For 13 crystals of space group Cc that contain nitrogen, the table gives formation energy, mean nearest-neighbour distance and lattice parameter c. Everything in it was computed with MACE-MPA-0 in MACE. One caveat: these calculations say nothing about whether every crystal here can be made, and some are purely hypothetical.

| crystal | formation energy (eV/atom) | mean nearest-neighbour distance (Å) | c (Å) |
|---|---|---|---|
| TiMoN2 | -0.94 | 2.14 | 5.5210 |
| ScIn2N3 | -0.53 | 2.13 | 6.7144 |
| VMnPN | -0.52 | 2.00 | 5.1651 |
| AlGa2N3 | -0.84 | 1.92 | 5.4991 |
| ScAl2N3 | -1.51 | 1.92 | 5.9121 |
| Hf2SiN4 | -1.37 | 1.87 | 5.7126 |
| TiGeN2O | -1.23 | 1.82 | 5.2978 |
| Ge2SiN4 | -0.35 | 1.80 | 5.8490 |
| Si3Ge3N8 | -0.63 | 1.77 | 5.8313 |
| HfSi2N4 | -1.15 | 1.76 | 5.6916 |
| HfSiN2O | -1.89 | 1.73 | 5.3891 |
| TiSiN2O | -1.74 | 1.72 | 5.2013 |
| SiC2N4 | 0.19 | 1.45 | 4.8354 |

There's no clear trend linking the mean nearest-neighbour distance to the formation energy among these crystals. The mean formation energy is -1.62 eV/atom among the 3 crystals that contain oxygen and -0.77 eV/atom among the remaining ones. The formation energy ranges from -1.89 eV/atom for HfSiN2O up to 0.19 eV/atom for SiC2N4.